For 11 crystals of space group P4/mmm, the table gives the elastic constant C13, volume per atom and elastic constant C44 as calculated with MACE-MPA-0 in MACE.

| crystal | C13 (GPa) | volume per atom (Å³) | C44 (GPa) |
|---|---|---|---|
| Cs2LiGaI6 | 4.1 | 43.850 | 3.13 |
| InAg6Sn | 60.3 | 19.271 | 23.49 |
| CaMgV2P4 | 12.0 | 17.465 | 30.05 |
| Sc2AlCo | 68.7 | 17.181 | 59.13 |
| Ba2TaPbO6 | 63.3 | 16.160 | 40.30 |
| CeTiSO2 | 77.6 | 14.763 | 18.14 |
| WSeO6 | -17.4 | 13.612 | 55.16 |
| EuTi2PbO6 | 114.2 | 12.372 | 97.21 |
| CoMoSi2 | 196.2 | 12.150 | 67.17 |
| MnAl5Co2Ni2 | 126.7 | 12.050 | 125.36 |
| Ti2NbMoN4 | 120.0 | 10.123 | 47.25 |

The volume per atom ranges from 10.123 Å³ for Ti2NbMoN4 to 43.850 Å³ for Cs2LiGaI6. In most cases, a higher elastic constant C13 goes together with a smaller volume per atom. The tendency does not hold for InAg6Sn and WSeO6. With 60.3 GPa against -17.4 GPa, InAg6Sn has the higher elastic constant C13, yet its volume per atom (19.271 Å³) is larger than that of WSeO6 (13.612 Å³). CoMoSi2 and Ti2NbMoN4 likewise go against it. With 196.2 GPa, CoMoSi2 has a higher elastic constant C13 than Ti2NbMoN4 with 120.0 GPa, yet the volume per atom of CoMoSi2 (12.150 Å³) is larger than that of Ti2NbMoN4 (10.123 Å³).